Comparison of crystals of space group P4mm that contain lead by calculated lattice parameter a and band gap

The lattice parameter a and band gap of 14 crystals of space group P4mm that contain lead are listed in the table below. All values were calculated with r2SCAN in VASP.

```
crystal       a (Å)  band gap (eV)
CaTiPb2O6    3.9054            0.9
SrTiPb2O6    3.9723            1.0
BaTiPb2O6    4.0021            0.6
MgCdPb2O4    4.0119            1.4
HfPbSb2S2    4.0518            0.0
SnPbO3       4.0711            2.0
Mn3Pb        4.1304            0.0
Mn2AlGaPb2   4.3782            0.0
ZnSn2Pb2Te5  4.4013            0.0
HgSn2Pb2Te5  4.4483            0.0
CdSn2Pb2Te5  4.4508            0.0
ZnPbSe2      5.0785            0.0
ZrNbPb2O6    5.8034            0.0
NbSnPb2O6    5.8460            0.0
```

The largest lattice parameter a in the table is found for NbSnPb2O6 (5.8460 Å), and the smallest lattice parameter a for CaTiPb2O6 (3.9054 Å). In most cases, the lattice parameter a is smaller where the band gap is larger. An exception to this tendency is provided by SnPbO3 and CaTiPb2O6: SnPbO3 has the larger band gap of the two (2.0 eV against 0.9 eV), yet its lattice parameter a (4.0711 Å) is larger than that of CaTiPb2O6 (3.9054 Å). When the table is divided into the 3 crystals that contain titanium and the others, mean lattice parameters a of 3.9599 Å and 4.6065 Å are found, respectively. The lattice parameter a grows monotonically as one element is moved down its group: CaTiPb2O6 3.9054 Å, SrTiPb2O6 3.9723 Å, BaTiPb2O6 4.0021 Å.